We calculated the substitution energy and change in volume per atom of 7 tantalum-doped crystals using r2SCAN+SOC as implemented in the unnamed plane-wave code, and the results are collected in the following table.

| crystal | crystal structure | defect | substitution energy (eV) | change in volume (%) |
|---|---|---|---|---|
| HfB2 | P6/mmm | Ta-doped, cell of 24 atoms | 1.069 | -1.17 |
| NbIr | P4/mmm | Ta-doped, cell of 32 atoms | -0.176 | 0.02 |
| LiZrAlPd | F-43m | Ta-doped, cell of 32 atoms | 1.820 | -0.74 |
| Nb3In | Pm-3n | Ta-doped, cell of 32 atoms | 0.091 | 0.04 |
| NbCu3S4 | P-43m | Ta-doped, cell of 32 atoms | -0.031 | 0.13 |
| Hf4Co7Ge6 | Im-3m | Ta-doped, cell of 34 atoms | 1.418 | -0.60 |
| BaSi2 | CdI2 type | Ta-doped, cell of 27 atoms | 3.193 | -2.14 |

The change in volume per atom ranges from -2.14 % for Ta-doped BaSi2 to 0.13 % for Ta-doped NbCu3S4. In general, a larger change in volume per atom goes along with a lower substitution energy in this set. Not all pairs follow the trend. For Ta-doped LiZrAlPd, the change in volume per atom is larger than for Ta-doped HfB2 (-0.74 % against -1.17 %), while the substitution energy of Ta-doped LiZrAlPd (1.820 eV) is higher than that of Ta-doped HfB2 (1.069 eV). The 3 crystals that contain niobium have a mean change in volume per atom of 0.06 %, while the remaining ones average -1.16 %.